This table gives calculated values of the Fermi velocity and volume per atom for 9 crystals of space group F-43m. The calculations were carried out with rVV10 in VASP.

| crystal | mean Fermi velocity (×10⁵ m/s) | volume per atom (Å³) |
|---|---|---|
| MnCoNiGe | 2.805 | 12.3 |
| Cu2AuSn | 10.053 | 17.2 |
| MnCoNiSi | 2.802 | 11.5 |
| CoCu2Au | 1.642 | 13.8 |
| MnCoNiPb | 3.121 | 14.9 |
| TiCu2Au | 3.085 | 15.0 |
| Cu2AuPt | 7.345 | 15.2 |
| MnCoNiSn | 3.137 | 14.0 |
| InCu2Au | 12.509 | 16.6 |

As a rule, though not without exceptions, the crystals whose volume per atom is larger are also those whose Fermi velocity is higher. A case that does not fit is that of TiCu2Au and MnCoNiSn. The volume per atom is 15.0 Å³ for TiCu2Au and 14.0 Å³ for MnCoNiSn, and the Fermi velocity is 3.085 ×10⁵ m/s and 3.137 ×10⁵ m/s, so the crystal with the larger volume per atom here has the lower Fermi velocity. No simple trend appears in the series MnCoNiSi 2.802 ×10⁵ m/s, MnCoNiGe 2.805 ×10⁵ m/s, MnCoNiSn 3.137 ×10⁵ m/s, MnCoNiPb 3.121 ×10⁵ m/s. A single element moves down its group, yet the Fermi velocity goes up at some steps and down at others.